### Films that contain germanium: mean nearest-neighbour distance, work function and density of states near the Fermi level

For each of 10 films that contain germanium, the table gives mean nearest-neighbour distance, work function and density of states near the Fermi level. The values come from calculations with PBEsol, carried out in the unnamed plane-wave code.

```
crystal                crystal structure                     film  mean nearest-neighbour distance (Å)  work function (eV)  DOS within 0.2 eV of the Fermi level (states/eV per atom)
SiGe6C(11-20)                       P3m1                    5.7 Å                                 2.23               4.744                                                       0.38
W3Si4Ge2(100)                       C2/m                   17.9 Å                                 2.54               4.739                                                       0.28
Ni2SiGe(001)                        P2_1                    4.6 Å                                 2.33               4.647                                                       0.42
La3Lu2Pt10Si5Ge5(010)                  –  11 Å, Lu at the surface                                 2.56               4.494                                                       0.50
NiGe(001)                              –  12 Å, Ge at the surface                                 2.33               4.455                                                       0.46
Pd2SiGe(010)                      Pmc2_1                   18.5 Å                                 2.44               4.368                                                       0.37
TiVSi2Ge2(110)                      F222                    4.1 Å                                 2.41               4.335                                                       0.52
Ti2Si3Ge(100)                         C2                    8.4 Å                                 2.53               4.269                                                       0.48
TiGe2(100)                          Fddd                    3.7 Å                                 2.52               4.069                                                       0.77
Th3ZrSi2Ge2(010)                       –  12 Å, Zr at the surface                                 2.79               3.912                                                       1.04
```

Where the work function is larger, the density of states near the Fermi level is mostly lower. An exception is Ni2SiGe(001): its work function is larger than that of Pd2SiGe(010) (4.647 eV against 4.368 eV), but its density of states near the Fermi level is higher (0.42 states/eV per atom against 0.37 states/eV per atom). Across the table, the work function ranges from 3.912 eV for Th3ZrSi2Ge2(010) to 4.744 eV for SiGe6C(11-20).